## The minimum optical phonon frequency, maximum zone-centre phonon frequency without LO shift, density and band gap of crystals of space group C2/m

The table below lists the minimum optical phonon frequency, maximum zone-centre phonon frequency without LO shift, density and band gap of 17 crystals of space group C2/m, all of which were calculated with PBEsol in the unnamed code.

```
crystal	min. optical phonon at Γ (cm⁻¹)	max. phonon at Γ, no LO shift (cm⁻¹)	density (g/cm³)	band gap (eV)
Ta2I	38.92	179.30	13.252	0.0
NbGaO4	106.66	903.94	5.040	3.6
Zr2Cr2ReW	131.88	333.18	11.258	0.0
CaC2	92.72	1885.97	2.268	2.1
BaSe3	-161.87	170.01	5.519	0.0
CdSbS2Br	35.27	308.81	5.259	1.6
CsAg3S2	37.16	279.15	6.230	0.4
MgAs2O6	88.63	938.03	3.999	2.5
Y2Si2O7	110.35	1057.04	4.034	4.8
HfSiO4	-106.35	1048.19	6.257	4.8
ZnSnO3	72.64	663.84	6.309	0.8
Ta4NbMo	110.54	207.94	14.673	0.0
Sr2Sb2S3O2	30.02	621.67	4.742	1.0
Y3Sc2GaN6	-175.83	604.30	5.618	0.4
Nb2Mo3	150.84	251.78	9.780	0.0
Na3Y2ScO6	119.18	503.10	4.136	4.3
Ga3InN4	60.04	626.09	7.624	0.8
```

The highest maximum zone-centre phonon frequency without LO shift in the table belongs to CaC2 (1885.97 cm⁻¹), and the lowest to BaSe3 (170.01 cm⁻¹). The table suggests that a larger band gap goes, more often than not, with a higher maximum zone-centre phonon frequency without LO shift. Against this trend, Na3Y2ScO6 combines a larger band gap than ZnSnO3 (4.3 eV versus 0.8 eV) with a maximum zone-centre phonon frequency without LO shift that is lower (503.10 cm⁻¹ versus 663.84 cm⁻¹).

For the phonon frequencies collected here, a negative number marks an imaginary frequency. When one appears, the structure in this form is not a stable one.